## Computed distance to the site's neighbours and maximum gap near the Fermi level of point defects in crystals that contain oxygen

Below you will find distance to the site's neighbours and maximum gap near the Fermi level of 10 point defects in crystals that contain oxygen. The numbers come from PBEsol+D3 calculations run in SIESTA.

```json
[
  {"crystal": "SiO2", "crystal structure": "I-42d", "defect": "Ga-doped, +1% biaxial strain in the (001) plane, cell of 24 atoms", "mean distance to neighbours (Å)": 1.830, "max. gap near the Fermi level (eV)": 5.971},
  {"crystal": "SrCaAu4O8", "crystal structure": "I-4", "defect": "12.5% Cl", "mean distance to neighbours (Å)": 2.365, "max. gap near the Fermi level (eV)": 1.019},
  {"crystal": "Ba2PbO4", "crystal structure": "I4/mmm", "defect": "12.5% Cl", "mean distance to neighbours (Å)": 2.679, "max. gap near the Fermi level (eV)": 0.538},
  {"crystal": "Si2GeSnO8", "crystal structure": "Cmm2", "defect": "12.5% H", "mean distance to neighbours (Å)": 2.040, "max. gap near the Fermi level (eV)": 1.047},
  {"crystal": "Bi2SeO2", "crystal structure": "I4/mmm", "defect": "25% Ga", "mean distance to neighbours (Å)": 1.929, "max. gap near the Fermi level (eV)": 0.324},
  {"crystal": "LiO", "crystal structure": "P6_3/mmc", "defect": "K-doped, cell of 32 atoms", "mean distance to neighbours (Å)": 2.277, "max. gap near the Fermi level (eV)": 1.863},
  {"crystal": "AlInCdO4", "crystal structure": "Imma", "defect": "Sb-doped, cell of 28 atoms", "mean distance to neighbours (Å)": 2.210, "max. gap near the Fermi level (eV)": 0.932},
  {"crystal": "ZnO", "crystal structure": "wurtzite", "defect": "25% N", "mean distance to neighbours (Å)": 1.945, "max. gap near the Fermi level (eV)": 0.405},
  {"crystal": "MgZn4O5", "crystal structure": "I-4m2", "defect": "25% Al", "mean distance to neighbours (Å)": 1.841, "max. gap near the Fermi level (eV)": 0.829},
  {"crystal": "MgZnO2", "crystal structure": "Pmn2_1", "defect": "25% Al, +2% biaxial strain in the (001) plane", "mean distance to neighbours (Å)": 1.830, "max. gap near the Fermi level (eV)": 1.591}
]
```

We could not find any clear link between maximum gap near the Fermi level and distance to the site's neighbours in these results. The maximum gap near the Fermi level is largest for Ga-doped SiO2, at 5.971 eV, and smallest for Bi2SeO2 with 25% Ga, at 0.324 eV.